Table of maximum atomic spin moment and maximum gap near the Fermi level across point defects in crystals that contain titanium

This memo covers 11 point defects in crystals that contain titanium. Their maximum atomic spin moment and maximum gap near the Fermi level come from LDA+U calculations run in SIESTA 5.4.2 and are given in the table that follows. Structural relaxation was done separately, with PBEsol, ahead of the calculations reported here.

| crystal | crystal structure | defect | max. spin moment of an atom (μB) | max. gap near the Fermi level (eV) |
|---|---|---|---|---|
| TiO2 | C2 | Cl-doped, cell of 24 atoms | 0.471 | 3.090 |
| Hf2TiO6 | C222 | 25% Ag | 0.238 | 2.484 |
| SrTiO3 | cubic perovskite | V-doped, cell of 40 atoms | 0.888 | 1.336 |
| TiMnO3 | R3c | Mg-doped, cell of 40 atoms | 4.488 | 1.748 |
| Li2TiGeO5 | P4/nmm | Bi-doped, cell of 36 atoms | 0.176 | 2.647 |
| TiSnO4 | Pmn2_1 | Sn vacancy, cell of 23 atoms | 0.672 | 2.131 |
| BaSrTiO4 | I4mm | Ba vacancy, cell of 34 atoms | 0.176 | 2.346 |
| Li2TiSiO5 | P4/nmm | Bi-doped, cell of 36 atoms | 0.200 | 1.930 |
| BaTiO3 | Pmm2 | N-doped, +0.8% biaxial strain in the (100) plane, cell of 40 atoms | 0.672 | 1.397 |
| Ba2ZrTiO6 | Fm-3m | V-doped, cell of 40 atoms | 0.906 | 1.144 |
| ZrTi3O8 | P2 | N-doped, cell of 24 atoms | 0.628 | 2.127 |

Sorting by maximum atomic spin moment and by maximum gap near the Fermi level gives broadly opposite orders, since crystals with a larger maximum atomic spin moment tend to have a smaller maximum gap near the Fermi level. A counterexample: Cl-doped TiO2 (maximum atomic spin moment 0.471 μB, maximum gap near the Fermi level 3.090 eV) and the Ba vacancy in BaSrTiO4 (maximum atomic spin moment 0.176 μB, maximum gap near the Fermi level 2.346 eV). The maximum atomic spin moment of Cl-doped TiO2 is larger, yet its maximum gap near the Fermi level is larger.